## Computed density and volume per atom across crystals that contain tellurium

Here are calculated values for 11 crystals that contain tellurium, covering density and volume per atom, obtained with vdW-DF-C09 using SIESTA. The mean atomic mass given in the table is derived from the formula alone.

| crystal | structure | mean atomic mass (u) | density (g/cm³) | volume per atom (Å³) |
|---|---|---|---|---|
| Pt4Te2Se3S3 | Pm | 114.05 | 9.3 | 20.472 |
| Mo2Te3Se | Pmn2_1 | 108.95 | 7.5 | 24.045 |
| VWTe2Se2 | P3m1 | 107.99 | 8.0 | 22.413 |
| In2TeSe | Cm | 109.05 | 5.6 | 32.552 |
| InTe | R3m | 121.21 | 5.7 | 35.433 |
| InCuTe2 | I-42d | 108.39 | 5.9 | 30.633 |
| MnTe | NiAs type | 91.27 | 7.0 | 21.594 |
| FePTe3 | C2/m | 93.92 | 6.4 | 24.302 |
| TaTe2 | P6_3/mmc | 145.38 | 9.1 | 26.564 |
| W4Te5S3 | Cm | 122.46 | 9.2 | 22.179 |
| Sr2TeS | P4/mmm | 83.72 | 4.4 | 31.533 |

- The volume per atom spans from 20.472 Å³ for Pt4Te2Se3S3 up to 35.433 Å³ for InTe.
- Crystals with a higher density tend to have a smaller volume per atom, though the trend is not strict.
- One pair that goes against the trend is TaTe2 and MnTe. The density is 9.1 g/cm³ for TaTe2 and 7.0 g/cm³ for MnTe, while the volume per atom is 26.564 Å³ and 21.594 Å³, so the volume per atom of TaTe2 is larger despite its higher density.
- The reason TaTe2 ends up denser than MnTe despite taking more volume per atom is simply that its mean atomic mass is higher, 145.38 u compared with 91.27 u. Density is the mean atomic mass over the volume per atom, so the heavier atoms outweigh the extra room.
- The mean volume per atom is 32.873 Å³ over the 3 crystals that contain indium and 24.138 Å³ over the others.